Below are 10 single layers with their density of states near the Fermi level and work function. All values were calculated with LDA using VASP 6.6.1. Before these calculations, each structure was relaxed with PBE.

| crystal | DOS within 0.2 eV of the Fermi level (states/eV per atom) | work function (eV) |
|---|---|---|
| VMoS4 | 0.54 | 6.2 |
| NbSnS4 | 0.47 | 6.0 |
| VSnSe2S2 | 0.55 | 5.9 |
| HfVSe2S2 | 0.58 | 5.8 |
| ZrVSe2S2 | 0.63 | 5.8 |
| VPtSe2S2 | 0.40 | 5.7 |
| SnTeSe | 0.29 | 5.5 |
| NbSnTe4 | 0.36 | 5.3 |
| In2SnTe4 | 0.27 | 5.2 |
| Zr2Te3Se | 0.23 | 5.2 |

The tendency is clear but not strict: a larger work function usually means a higher density of states near the Fermi level. VMoS4 goes against this: its work function is larger than that of ZrVSe2S2 (6.2 eV against 5.8 eV), yet its density of states near the Fermi level is lower (0.54 states/eV per atom against 0.63 states/eV per atom). The trend fails for NbSnS4 and HfVSe2S2 as well: although NbSnS4 has the larger work function of the two (6.0 eV, compared with 5.8 eV for HfVSe2S2), its density of states near the Fermi level of 0.47 states/eV per atom is lower than the 0.58 states/eV per atom of HfVSe2S2. The 6 crystals that contain sulfur have a mean density of states near the Fermi level of 0.53 states/eV per atom, the others one of 0.29 states/eV per atom.